**Computed maximum atomic spin moment and gap between filled and empty levels for point defects in crystals that contain zirconium**

The following table summarizes the maximum atomic spin moment and gap between filled and empty levels calculated for 8 point defects in crystals that contain zirconium, where every calculation used HSE06@PBE in GPAW. Structural relaxation preceded these calculations and was done with PBEsol.

| crystal | crystal structure | defect | max. spin moment of an atom (μB) | gap between filled and empty levels (eV) |
|---|---|---|---|---|
| K2ZrSb2S6 | P-3 | S-on-Sb antisite, cell of 33 atoms | 0.164 | 1.00 |
| Zr3Si3N8 | R3 | N vacancy (next to 1 Si), cell of 27 atoms | 0.194 | 1.01 |
| ZrHfO4 | P-4m2 | 6.25% N, −1% biaxial strain in the (001) plane | 0.217 | 1.44 |
| ZrHf3O8 | Pmm2 | 6.25% N | 0.225 | 1.59 |
| Zr3HfO8 | Amm2 | 6.25% N | 0.226 | 1.63 |
| ZrHfN2Cl2 | – | In-doped, sheet, cell of 24 atoms | 0.227 | 1.66 |
| ZrHfGe2O8 | I-4 | Ge vacancy (site 2 of 2), cell of 23 atoms | 0.424 | 1.88 |
| Li4ZrO4 | Cmcm | 6.25% N | 0.271 | 2.55 |

In general, a larger gap between filled and empty levels goes along with a larger maximum atomic spin moment in this set. For Li4ZrO4 with 6.25% N and the Ge vacancy in ZrHfGe2O8 the tendency does not hold. With 2.55 eV, the gap between filled and empty levels of Li4ZrO4 with 6.25% N is larger than the 1.88 eV of the Ge vacancy in ZrHfGe2O8, yet its maximum atomic spin moment, 0.271 μB, is smaller than 0.424 μB. Averaged over the 5 crystals that contain oxygen, the gap between filled and empty levels is 1.82 eV, compared with 1.22 eV for the others.